Densities of states near the Fermi level of crystals of space group P3m1

VASP calculations with optB86b-vdW gave the densities of states near the Fermi level of the 14 crystals of space group P3m1 tabulated below. Before these calculations, each structure was relaxed with PBE+D3(BJ). Mean atomic mass is derived from composition and is not a calculated result.

| crystal | DOS within 0.2 eV of the Fermi level (states/eV per atom) | mean atomic mass (u) |
|---|---|---|
| Os2TeSe3 | 0.74 | 124.2 |
| ZrWTe2Se2 | 0.47 | 114.7 |
| Hf2TeSe2S | 0.20 | 112.4 |
| ZrTeSe | 0.26 | 99.3 |
| ReMoSe2S2 | 0.48 | 84.0 |
| ReSnSeS3 | 0.50 | 80.0 |
| TaSn2Se2S4 | 0.26 | 78.3 |
| Sn2TeS3 | 0.24 | 76.9 |
| NbWSeS3 | 0.45 | 75.3 |
| MoSnSe2S2 | 0.26 | 72.8 |
| VSn2Se2S4 | 0.31 | 63.8 |
| GeSeS | 0.22 | 61.2 |
| Nb2SeS3 | 0.89 | 60.2 |
| VSnSeS3 | 0.46 | 57.5 |

Across these crystals, density of states near the Fermi level and mean atomic mass vary without a clear connection.